We calculated the change in volume per atom and distance to the site's neighbours of 11 point defects in crystals that contain silver with PBEsol, using VASP, and the results are collected in the table.

| crystal | crystal structure | defect | change in volume (%) | mean distance to neighbours (Å) |
|---|---|---|---|---|
| In4Ag3 | Amm2 | 25% Cd | −2.6 | 3.06 |
| MgAg2SnS4 | I-4 | Mo-doped, cell of 32 atoms | −1.3 | 2.29 |
| Ag2O | Cmme | 12.5% N, +1.6% biaxial strain in the (110) plane | −1.0 | 1.98 |
| Al5Cu3Ag2 | Cm | 16.7% Pt | −0.7 | 2.72 |
| Cu3Ag3Sn2 | Pm | 25% In | −0.6 | 2.87 |
| AgAu | WC type | 5.56% Cd | 0.5 | 2.88 |
| Ag12Sn3Sb | Pmm2 | 8.33% Mg | 1.0 | 2.97 |
| SrAg2Si2 | I4/mmm | Ba-doped, cell of 25 atoms | 1.4 | 3.37 |
| Cu3Ag | P4/mmm | 8.33% Au, −2% biaxial strain in the (001) plane | 2.6 | 2.68 |
| RbIn6Ag4 | P-6m2 | 25% Hg | 3.6 | 2.99 |
| AgCl | R-3m | 25% Cd, +2.4% biaxial strain in the (111) plane | 5.3 | 2.77 |

We see no systematic link between the distance to the site's neighbours and the change in volume per atom among these crystals. No crystal in the table exceeds Ba-doped SrAg2Si2 in distance to the site's neighbours, which reaches 3.37 Å there, and none falls below Ag2O with 12.5% N, at 1.98 Å. A close match in distance to the site's neighbours does not guarantee one in change in volume per atom. Al5Cu3Ag2 with 16.7% Pt and Cu3Ag with 8.33% Au, at 2.72 Å and 2.68 Å, have changes in volume per atom of −0.7 % and 2.6 %.